**Results for crystals that contain arsenic: maximum zone-centre phonon frequency without LO shift, Fermi velocity, formation energy and density of states near the Fermi level**

This step of the workflow collects the maximum zone-centre phonon frequency without LO shift, Fermi velocity, formation energy and density of states near the Fermi level of 11 crystals that contain arsenic, each calculated with PBE+D3(BJ) using VASP 6.6.1.

```
crystal	structure	max. phonon at Γ, no LO shift (cm⁻¹)	mean Fermi velocity (×10⁵ m/s)	formation energy (eV/atom)	DOS within 0.2 eV of the Fermi level (states/eV per atom)
AuBiAsCl	R3m	278.57	4.5	-0.008	0.647
RhAsI	P3m1	226.14	5.2	-0.294	0.476
GaSbAs2	P3m1	269.56	5.6	0.064	0.167
AlAs	NiAs type	395.46	6.6	-0.257	0.197
PtAs2	I4/mmm	172.25	6.9	0.016	0.452
AlAs	rock salt	201.86	7.6	-0.224	0.390
InAs	NiAs type	138.62	7.9	-0.012	0.403
PdAs2	I4/mmm	168.71	7.9	-0.077	0.410
InAs	rock salt	123.24	8.3	-0.060	0.572
TaAs2	I4/mmm	226.41	9.1	-0.334	0.433
GaAs	rock salt	130.12	9.6	-0.053	0.550
```

The highest maximum zone-centre phonon frequency without LO shift in the table belongs to AlAs (NiAs type) (395.46 cm⁻¹), and the lowest to InAs (rock salt) (123.24 cm⁻¹). Across most of the table, the crystals with a higher maximum zone-centre phonon frequency without LO shift are the ones with a lower Fermi velocity. This does not hold for TaAs2 and PtAs2. Although TaAs2 has the higher maximum zone-centre phonon frequency without LO shift of the two (226.41 cm⁻¹ against 172.25 cm⁻¹), its Fermi velocity is higher, at 9.1 ×10⁵ m/s against 6.9 ×10⁵ m/s. Another case that does not follow the tendency is AlAs (NiAs type) compared with RhAsI. With 395.46 cm⁻¹, AlAs (NiAs type) has the higher maximum zone-centre phonon frequency without LO shift of the two, against 226.14 cm⁻¹ for RhAsI, but its Fermi velocity of 6.6 ×10⁵ m/s is higher than the 5.2 ×10⁵ m/s found for RhAsI.